Computed ionisation energy, band gap, electron affinity and surface energy of films with (001) faces

We calculate the ionisation energy, band gap, electron affinity and surface energy of 7 films with (001) faces with optB88-vdW, using CP2K, and collect the results below.

```
crystal      crystal structure    film  ionisation energy (eV)  band gap (eV)  electron affinity (eV)  surface energy (J/m²)
ZrTiO4(001)           P2_12_12  11.4 Å                   4.819           2.46                     2.4                  2.583
HfO2(001)               P2_1/c   5.2 Å                   7.435           4.20                     3.2                  1.728
ZnWO4(001)                P2/c   7.4 Å                   8.021           2.82                     5.2                  1.347
KVSe2(001)                C2/c   5.2 Å                   4.250           0.43                     3.8                  0.793
PbSe(001)            rock salt   6.2 Å                   4.676           1.39                     3.3                  0.289
CsI3(001)                 Pnma  10.1 Å                   6.123           1.56                     4.6                  0.213
TlBr(001)            rock salt  13.5 Å                   5.572           2.63                     2.9                  0.194
```

The band gap and the ionisation energy mostly increase together across the table. One exception is ZrTiO4(001) compared with CsI3(001). Its band gap is larger (2.46 eV against 1.56 eV), while its ionisation energy is lower (4.819 eV against 6.123 eV). Splitting the table, the 3 crystals that contain oxygen give a mean band gap of 3.16 eV, the remaining ones 1.50 eV. At 4.20 eV, the band gap of HfO2(001) is the largest in the set. KVSe2(001) has the smallest, 0.43 eV.